## Volume per atom, net spin moment per atom, formation energy and density across a set of crystals of four elements

The table gives calculated values of the volume per atom, net spin moment per atom, formation energy and density for 9 crystals of four elements. The calculations were done in VASP with PBEsol.

| crystal | structure | volume per atom (Å³) | net moment per atom (μB) | formation energy (eV/atom) | density (g/cm³) |
|---|---|---|---|---|---|
| BaSr2Mn3O9 | P-3m1 | 11.16 | 0.60 | -2.3253 | 6.2 |
| La2CrNiO6 | Fm-3m | 11.19 | 0.40 | -2.5500 | 7.2 |
| FeCu3Se2S2 | Cmm2 | 19.11 | 0.38 | -0.2566 | 5.1 |
| FeCuPt2F12 | P-1 | 12.76 | 0.31 | -1.5324 | 6.0 |
| Ta5NbV2S12 | P321 | 16.97 | 0.20 | -1.2495 | 7.3 |
| Fe2CoPtB4 | Pm | 8.36 | 0.12 | -0.3101 | 10.2 |
| TiGa3In2Sb6 | Pmm2 | 30.92 | 0.08 | -0.0017 | 5.4 |
| Al5Cu2IrRu | Pmm2 | 16.14 | 0.07 | -0.0314 | 6.3 |
| TaVSe2O2 | Cmmm | 15.36 | 0.00 | -1.5204 | 7.6 |

Looking at the formation energy, the two ends of the range are TiGa3In2Sb6 with -0.0017 eV/atom and La2CrNiO6 with -2.5500 eV/atom. Crystals with a higher formation energy mostly have a larger volume per atom as well, although this is a tendency and not a strict rule. Fe2CoPtB4 and FeCuPt2F12 go against this tendency. Fe2CoPtB4 has the higher formation energy of the two (-0.3101 eV/atom against -1.5324 eV/atom), but its volume per atom (8.36 Å³) is smaller than that of FeCuPt2F12 (12.76 Å³). Taking only the 3 crystals that contain oxygen, the mean formation energy comes out as -2.1319 eV/atom, compared with -0.5636 eV/atom for the remaining ones.